# Table of heat capacity at 300 K, Grüneisen parameter and mean nearest-neighbour distance for crystals that contain selenium

The table below gives the heat capacity at 300 K, Grüneisen parameter and mean nearest-neighbour distance of 17 crystals that contain selenium, all calculated with PET-OMAD-S in UPET.

```
crystal            isobaric heat capacity at 300 K (J/(K·mol of atoms))  Grüneisen parameter at 300 K  mean nearest-neighbour distance (Å)
Zn2SeO (P-4m2)                                                    22.49                           0.5                                 2.13
MgZnSeS (P3m1)                                                    22.93                           0.7                                 2.42
TiSe (WC type)                                                    23.04                           1.6                                 2.57
LiTlSe2 (I-42d)                                                   23.24                           0.3                                 2.56
Cd4SeS3 (P-43m)                                                   23.46                           0.4                                 2.54
MgCdSe2 (R3m)                                                     23.65                           0.5                                 2.59
IrSbSe (P2_13)                                                    23.71                           1.4                                 2.56
ZnCd2Te2Se (P3m1)                                                 24.33                           0.7                                 2.65
In2Se3 (R-3c)                                                     24.39                           1.2                                 2.69
Sr2TeSe (P4/mmm)                                                  24.78                           1.3                                 3.21
MgCdSe2 (R-3m)                                                    24.79                           1.9                                 2.76
Na7LiSe4 (P-43m)                                                  24.86                           1.5                                 2.87
K8SeS3 (Pm-3m)                                                    24.97                           1.3                                 3.20
CaPb3Se4 (Pm-3m)                                                  25.22                           1.8                                 3.03
Mg3PbSe4 (Pm-3m)                                                  25.25                           2.2                                 2.84
Tl2Bi2Te3Se (Cm)                                                  25.37                           1.5                                 3.09
CdPb2SeS2 (P-3m1)                                                 25.52                           2.5                                 2.86
```

On the whole, the heat capacity at 300 K is higher where the mean nearest-neighbour distance is larger. Compared with Mg3PbSe4, Sr2TeSe has the larger mean nearest-neighbour distance (3.21 Å against 2.84 Å) and yet the lower heat capacity at 300 K (24.78 J/(K·mol of atoms) against 25.25 J/(K·mol of atoms)).

At one end of the range stands CdPb2SeS2, with a heat capacity at 300 K of 25.52 J/(K·mol of atoms). At the other stands Zn2SeO, with 22.49 J/(K·mol of atoms). Splitting the table gives a mean heat capacity at 300 K of 25.33 J/(K·mol of atoms) for the 3 crystals that contain lead and of 24.00 J/(K·mol of atoms) for all others.